## Lattice parameter a, elastic constant C11, Poisson's ratio and elastic constant C44 in a set of crystals of space group Fm-3m that contain bromine

All of the numbers in the following table come from calculations with PBEsol, run in the unnamed code. They give the lattice parameter a, elastic constant C11, Poisson's ratio and elastic constant C44 of 7 crystals of space group Fm-3m that contain bromine.

```json
[
  {"crystal": "Cs2ScInBr6", "a (Å)": 11.3931, "C11 (GPa)": 41.82, "Poisson's ratio": 0.37, "C44 (GPa)": 2},
  {"crystal": "Cs2ZrBr6", "a (Å)": 10.7960, "C11 (GPa)": 17.10, "Poisson's ratio": 0.27, "C44 (GPa)": 8},
  {"crystal": "Cs2SnBr6", "a (Å)": 10.8067, "C11 (GPa)": 16.83, "Poisson's ratio": 0.26, "C44 (GPa)": 8},
  {"crystal": "Cs2SeBr6", "a (Å)": 10.6761, "C11 (GPa)": 18.17, "Poisson's ratio": 0.26, "C44 (GPa)": 8},
  {"crystal": "Na6CdBr8", "a (Å)": 11.8259, "C11 (GPa)": 36.61, "Poisson's ratio": 0.26, "C44 (GPa)": 8},
  {"crystal": "Rb2SeBr6", "a (Å)": 10.4670, "C11 (GPa)": 20.54, "Poisson's ratio": 0.28, "C44 (GPa)": 9},
  {"crystal": "K2SeBr6", "a (Å)": 10.3529, "C11 (GPa)": 21.87, "Poisson's ratio": 0.29, "C44 (GPa)": 9}
]
```

There is a clear inverse trend between the lattice parameter a and the elastic constant C44. On the whole, the crystals with a larger lattice parameter a show a lower elastic constant C44. An exception can be found in Na6CdBr8 and Cs2ScInBr6. With 11.8259 Å, Na6CdBr8 has a larger lattice parameter a than Cs2ScInBr6 with 11.3931 Å, yet its elastic constant C44 (8 GPa) is higher than the elastic constant C44 of Cs2ScInBr6 (2 GPa). In K2SeBr6 10.3529 Å, Rb2SeBr6 10.4670 Å, Cs2SeBr6 10.6761 Å, one element is exchanged for the next heavier member of its group, and each exchange raises the lattice parameter a. If we sort the table by lattice parameter a, Na6CdBr8 comes out on top with 11.8259 Å, and K2SeBr6 sits at the bottom with 10.3529 Å. The mean lattice parameter a is 10.4987 Å for the 3 crystals that contain selenium and 11.2054 Å for the crystals that remain.